## Crystals that contain cadmium: calculated minimum direct gap and effective electron mass

Using GPAW with PBE+D3(BJ), we computed the minimum direct gap and effective electron mass of 10 crystals that contain cadmium, and the table reports the results. The geometries were taken from a preceding relaxation with PBE. The mean atomic mass needs no calculation, since it follows from the chemical formula alone.

| crystal | structure | minimum direct gap (eV) | electron mass (mₑ) | mean atomic mass (u) |
|---|---|---|---|---|
| Zn2CdHgTe4 | Cm | 0.344 | 0.04 | 119.27 |
| CdSb2 | Pna2_1 | 0.556 | 0.11 | 118.64 |
| Lu2CdS4 | spinel | 1.125 | 0.22 | 84.37 |
| MgZn2CdSe4 | P-42m | 1.214 | 0.11 | 72.92 |
| Zn2CdHgS4 | P3m1 | 0.707 | 0.11 | 71.50 |
| CdP2 | Pna2_1 | 1.671 | 0.54 | 58.12 |
| MgZnCdS3 | P3m1 | 1.689 | 0.19 | 49.71 |
| LiCdPO4 | I-4 | 3.751 | 0.57 | 30.62 |
| ZnAl4CdO8 | F-43m | 3.098 | 0.32 | 29.55 |
| Li4CdP2 | R-3m | 1.378 | 0.54 | 28.87 |

In general, the effective electron mass is larger where the minimum direct gap is larger, with some exceptions. MgZnCdS3 runs against this trend. Its minimum direct gap is larger than that of Li4CdP2 (1.689 eV against 1.378 eV), yet its effective electron mass is smaller (0.19 mₑ against 0.54 mₑ). The largest effective electron mass in the table belongs to LiCdPO4 (0.57 mₑ), and the smallest to Zn2CdHgTe4 (0.04 mₑ). The 3 crystals that contain phosphorus have a mean effective electron mass of 0.55 mₑ, the others one of 0.16 mₑ. With almost equal minimum direct gaps (1.671 eV for CdP2, 1.689 eV for MgZnCdS3), the two crystals still differ distinctly in effective electron mass: 0.54 mₑ against 0.19 mₑ.

Calculations of this kind do not show whether all of these crystals can be made, and some of them exist only on paper.